**Calculated volume per atom, lattice parameter c and density of states near the Fermi level of crystals of space group P2/m that contain tin**

For 10 crystals of space group P2/m that contain tin, the volume per atom, lattice parameter c and density of states near the Fermi level were calculated with rev-vdW-DF2 using CP2K, and the results are collected in the following table.

```
crystal     volume per atom (Å³)   c (Å)  DOS within 0.2 eV of the Fermi level (states/eV per atom)
WSnTe4                    30.578  7.6700                                                      0.511
InAgAu2Sn4                25.693  8.0874                                                      0.460
InAu2PdSn4                24.918  7.9881                                                      0.449
NbSnS4                    22.046  6.5549                                                      0.448
TaSnSe4                   25.655  6.8897                                                      0.446
InCuAu2Sn4                24.602  7.9938                                                      0.428
TaSnS4                    22.074  6.5737                                                      0.396
WSnSe4                    24.740  6.9825                                                      0.356
ZrSnSe2S2                 24.785  6.5960                                                      0.238
TiSnS4                    21.133  6.3446                                                      0.193
```

Among the crystals in the table, InAgAu2Sn4 has the largest lattice parameter c, at 8.0874 Å, and TiSnS4 the smallest, at 6.3446 Å. Crystals with a larger volume per atom tend to have a larger lattice parameter c as well, although the relation is not strict. A case that does not fit is that of TaSnSe4 and InCuAu2Sn4. The volume per atom is 25.655 Å³ for TaSnSe4 and 24.602 Å³ for InCuAu2Sn4, and the lattice parameter c is 6.8897 Å and 7.9938 Å, so the crystal with the larger volume per atom here has the smaller lattice parameter c. Grouping the table shows a difference in lattice parameter c: a mean of 8.0231 Å for the 3 crystals that contain indium, and 6.8016 Å for the rest.